Using PET-OMat-S in UPET 0.3.1, we computed the surface energy and mean nearest-neighbour distance of 10 films that contain molybdenum. The table summarizes these results.

```
crystal        crystal structure    film  surface energy (J/m²)  mean nearest-neighbour distance (Å)
LiMoC2(11-20)               R-3m   6.1 Å                    1.0                                1.995
Nb2W3Mo2(100)               C2/m  14.8 Å                    2.9                                2.720
AlMoB(001)                  Cmcm  10.8 Å                    2.7                                2.146
MnMo(100)                   Cmmm   6.2 Å                    2.7                                2.432
Ti3MoN2(100)                Imm2   4.1 Å                    1.7                                2.047
WMo2(110)                 I4/mmm   8.9 Å                    2.9                                2.657
TiNi4Mo(110)                C2/m  10.1 Å                    2.6                                2.475
TiMo5(100)                  P2/m  10.9 Å                    3.1                                2.613
HfMoN2(11-20)              P-6m2   7.5 Å                    1.1                                2.118
CrMoN2(10-10)           P6_3/mmc  12.0 Å                    1.8                                2.034
```

TiMo5(100) has the highest surface energy in the table, at 3.1 J/m². LiMoC2(11-20) has the lowest, at 1.0 J/m². We observe a positive trend between the mean nearest-neighbour distance and the surface energy. Exceptions may occur. The trend does not hold for HfMoN2(11-20) and CrMoN2(10-10). HfMoN2(11-20) has a mean nearest-neighbour distance of 2.118 Å, which is larger than the 2.034 Å of CrMoN2(10-10). Its surface energy of 1.1 J/m² is still lower than the 1.8 J/m² of CrMoN2(10-10). The mean surface energy is 1.5 J/m² over the 3 crystals that contain nitrogen. It is 2.6 J/m² over the remaining crystals.